Computed band gap and formation energy of selected crystals that contain tungsten

The band gap and formation energy shown for the following 15 crystals that contain tungsten were obtained by calculation, with LDA as the method and ABINIT 10.8.3 as the code. The mean atomic mass comes from the formula of each crystal rather than from the calculations.

```
crystal       structure  band gap (eV)  mean atomic mass (u)  formation energy (eV/atom)
W3MoO12            Cmmm          0.222                  52.5                       -2.41
SrWO4            I4_1/a          4.466                  55.9                       -3.00
Ba2WMoO8            I-4          4.126                  56.9                       -2.89
HfWO5            Pmn2_1          0.691                  63.2                       -3.00
BaWO4            I4_1/a          4.719                  64.2                       -2.95
Ti3W3C2N4          P3m1          0.000                  64.6                       -1.06
TiWN2             P-6m2          0.000                  64.9                       -1.48
VWN2              P-6m2          0.000                  65.7                       -1.17
SrW2PbO8            I-4          3.333                  65.9                       -2.60
HfWO4             I-4m2          0.000                  71.1                       -2.90
WPbO4            I4_1/a          3.008                  75.8                       -2.19
WS2                 R3m          0.864                  82.7                       -1.03
VWSi       half-Heusler          0.000                  87.6                        0.57
NbWMo2          Heusler          0.000                 117.2                       -0.11
TaW3               Cmmm          0.000                 183.1                       -0.07
```

Crystals with a larger band gap tend to have a lower formation energy. One exception is WS2. Its band gap of 0.864 eV is larger than the 0.000 eV of HfWO4, but its formation energy, -1.03 eV/atom, is higher than that of HfWO4, -2.90 eV/atom. The same kind of exception appears for Ba2WMoO8 and HfWO5. Of the two, Ba2WMoO8 has the larger band gap, 4.126 eV against 0.691 eV, but its formation energy is higher: -2.89 eV/atom against -3.00 eV/atom for HfWO5. On average, the band gap is 2.571 eV for the 8 crystals that contain oxygen, and 0.123 eV for the rest.